## Table of surface energy and work function for films that contain palladium

This step of the workflow collects the surface energy and work function of 16 films that contain palladium, each calculated with PBE using Quantum ESPRESSO.

\begin{tabular}{lrrrr}
\hline
crystal & crystal structure & film & surface energy (J/m²) & work function (eV) \\
\hline
Ti2PdPtSi2(100) & Pmn2\_1 & 5.7 Å & 2.2 & 4.48 \\
AuPdSn2(10-10) & P-3m1 & 7.3 Å & 0.7 & 4.08 \\
ZnAl4Pd(100) & I422 & 9.3 Å & 1.0 & 4.06 \\
AlPd(110) & CsCl type & 4.4 Å & 1.2 & 4.78 \\
Pd3Sn(111) & Cu3Au type & 9.3 Å & 1.2 & 4.73 \\
Pd2BC2(110) & I4/mmm & 6.1 Å & 0.9 & 4.95 \\
TiPdSi2(100) & Pmn2\_1 & 7.8 Å & 1.1 & 4.52 \\
Ni5Pd(100) & C2/m & 18.6 Å & 2.0 & 5.02 \\
Co2Pd(11-20) & CdI2 type & 6.6 Å & 1.8 & 4.53 \\
LaPd2Si2(100) & I4/mmm & 4.3 Å & 1.3 & 3.94 \\
PdSe2(001) & Pa-3 & 9.3 Å & 0.2 & 4.81 \\
PdPtSi2(110) & Pmc2\_1 & 9.2 Å & 1.1 & 4.82 \\
CoPdSiGe(110) & P4mm & 7.0 Å & 0.8 & 4.65 \\
Pd2SiGe(110) & P4/mmm & 4.3 Å & 0.7 & 4.56 \\
Cu3Pd(111) & Cu3Au type & 6.4 Å & 1.3 & 4.94 \\
ZnPd(101) & P4/mmm & 8.9 Å & 1.1 & 4.66 \\
\hline
\end{tabular}

For these crystals, the surface energy does not follow the work function in any clear way. At 5.02 eV, the work function of Ni5Pd(100) is the largest in this set, while LaPd2Si2(100) has the smallest work function, 3.94 eV. Although PdSe2(001) and PdPtSi2(110) are close in work function (4.81 eV and 4.82 eV), their surface energy is clearly not the same, at 0.2 J/m² for PdSe2(001) and 1.1 J/m² for PdPtSi2(110).